# Calculated gap between filled and empty levels and maximum atomic spin moment of point defects in crystals that contain sulfur

The gap between filled and empty levels and maximum atomic spin moment in this table belong to 7 point defects in crystals that contain sulfur and result from calculations with PBE+D3 in CP2K. The structures come from an earlier relaxation with PBE+D3(BJ), not with the method used here.

<table>
<tr><th>crystal</th><th>crystal structure</th><th>defect</th><th>gap between filled and empty levels (eV)</th><th>max. spin moment of an atom (μB)</th></tr>
<tr><td>LiH3CS3</td><td>Pna2_1</td><td>H vacancy (site 3 of 3), cell of 63 atoms</td><td>0.6</td><td>0.47</td></tr>
<tr><td>Sn4SeS7</td><td>Pm</td><td>N-doped, cell of 24 atoms</td><td>0.2</td><td>0.87</td></tr>
<tr><td>BiSCl</td><td>Pnma</td><td>Sb-doped, cell of 24 atoms</td><td>0.1</td><td>0.39</td></tr>
<tr><td>Ga3InSe3S</td><td>P3m1</td><td>S-on-Ga antisite (next to 1 Ga and 3 Se), cell of 32 atoms</td><td>0.1</td><td>0.43</td></tr>
<tr><td>Sb2SeSI2</td><td>Pmn2_1</td><td>S-on-Sb antisite (3-fold site), cell of 24 atoms</td><td>0.1</td><td>0.31</td></tr>
<tr><td>AlPS4</td><td>P222</td><td>P vacancy (site 2 of 2), cell of 23 atoms</td><td>0.0</td><td>0.17</td></tr>
<tr><td>Al2SeS</td><td>R3m</td><td>Al interstitial, cell of 29 atoms</td><td>0.0</td><td>0.13</td></tr>
</table>

Of all entries, N-doped Sn4SeS7 shows the largest maximum atomic spin moment (0.87 μB) and the Al interstitial in Al2SeS the smallest (0.13 μB). In general, a larger gap between filled and empty levels goes with a larger maximum atomic spin moment in this table. The H vacancy in LiH3CS3 does not fit this tendency: its gap between filled and empty levels is larger than that of N-doped Sn4SeS7 (0.6 eV against 0.2 eV), yet its maximum atomic spin moment is smaller, 0.47 μB against 0.87 μB.